# Films with (100) faces that contain silicon: density of states near the Fermi level, work function and surface energy

The table below lists density of states near the Fermi level, work function and surface energy for 10 films with (100) faces that contain silicon. These are calculated values, obtained with PBEsol using VASP 6.6.1.

| crystal | crystal structure | film | DOS within 0.2 eV of the Fermi level (states/eV per atom) | work function (eV) | surface energy (J/m²) |
|---|---|---|---|---|---|
| W2MoSi6(100) | C2/m | 5.9 Å | 0.469 | 4.978 | 2.751 |
| NiPdSi2(100) | P2_1 | 13.4 Å | 0.393 | 4.926 | 1.084 |
| NiIrSi2(100) | Pmn2_1 | 5.2 Å | 0.438 | 4.880 | 2.222 |
| ZrCuSiAs(100) | P4/nmm | 3.6 Å | 0.661 | 4.763 | 1.657 |
| HfSi2(100) | Cmcm | 9.1 Å | 0.504 | 4.600 | 2.160 |
| WMoSi4(100) | Cmmm | 9.0 Å | 0.453 | 4.369 | 2.490 |
| Ti2SiGe3(100) | C2 | 8.6 Å | 0.519 | 4.274 | 1.651 |
| VWSi4(100) | Cmmm | 11.2 Å | 0.667 | 4.237 | 2.450 |
| TiVSi2(100) | Immm | 5.1 Å | 0.755 | 4.152 | 2.064 |
| TiSi(100) | Cmmm | 7.3 Å | 0.728 | 3.945 | 1.740 |

The work function does not say much about the surface energy here. The two do not follow any clear pattern. The work function is almost identical for Ti2SiGe3(100) (4.274 eV) and VWSi4(100) (4.237 eV), while the surface energy is quite different: 1.651 J/m² against 2.450 J/m².